**Computed volume per atom and density for crystals that contain selenium**

The table lists the volume per atom and density of 9 crystals that contain selenium. All values were calculated with PET-MAD-S 1.6 in UPET.

```
crystal      structure  volume per atom (Å³)  density (g/cm³)
Mg2Ge2SeC2S       Fmm2                  17.4              3.9
Zn2SeS           F-43m                  21.1              4.8
ZnCu2SiSe3S         P1                  20.3              5.0
Al2GaInSe6          R3                  22.0              5.4
Sn2SeS          P4/mmm                  26.1              5.5
InSe              Pnnm                  27.6              5.8
Zr2HfSe6          Immm                  23.2              6.6
Zn4PtTe4Se        P4mm                  24.1              7.2
Pb2TeSe           R-3m                  32.4              8.0
```

The density and the volume per atom tend to rise together. There may be exceptions. An exception is Zr2HfSe6. Its density of 6.6 g/cm³ is higher than the 5.5 g/cm³ of Sn2SeS. Its volume per atom of 23.2 Å³ is smaller than the 26.1 Å³ of Sn2SeS. Zn4PtTe4Se and InSe also depart from the tendency: Zn4PtTe4Se has the higher density (7.2 g/cm³ against 5.8 g/cm³), yet its volume per atom is smaller (24.1 Å³ against 27.6 Å³). We use a simple relation. Density equals mean atomic mass over volume per atom. In units of u and Å³, a factor of 1.6605 gives g/cm³. Take the 4 crystals that contain sulfur. Their densities average 4.8 g/cm³. The remaining crystals average 6.6 g/cm³. No crystal in the table has a density above that of Pb2TeSe, which is 8.0 g/cm³. No crystal has one below that of Mg2Ge2SeC2S, which is 3.9 g/cm³.